**Point defects in crystals that contain aluminium: maximum atomic spin moment and gap between filled and empty levels**

This table lists the maximum atomic spin moment and gap between filled and empty levels of 6 point defects in crystals that contain aluminium. We calculate all values with TPSS in VASP. The crystal structures come from an earlier relaxation with PBE.

```
crystal    crystal structure                                               defect  max. spin moment of an atom (μB)  gap between filled and empty levels (eV)
ZnAl6SnN8                 Pm            N vacancy (site 4 of 6), cell of 31 atoms                              0.10                                     0.136
Al2GaInO6                 R3                           Pb-doped, cell of 40 atoms                              0.23                                     0.000
Al2AsP                   R3m  Al vacancy (next to 1 As and 3 P), cell of 27 atoms                              0.26                                     0.015
Al2O3                    R-3                                             6.25% Ge                              0.37                                     0.317
Al5GaN6                   Cm           Al vacancy (site 2 of 5), cell of 35 atoms                              0.47                                     0.272
AlFeBi2O6                 R3                           Pb-doped, cell of 30 atoms                              3.98                                     0.000
```

The table's largest maximum atomic spin moment belongs to Pb-doped AlFeBi2O6 (3.98 μB), its smallest to the N vacancy in ZnAl6SnN8 (0.10 μB). In these data, the gap between filled and empty levels does not follow the maximum atomic spin moment in any clear way. The 3 crystals that contain oxygen have a mean maximum atomic spin moment of 1.53 μB. The others average 0.28 μB.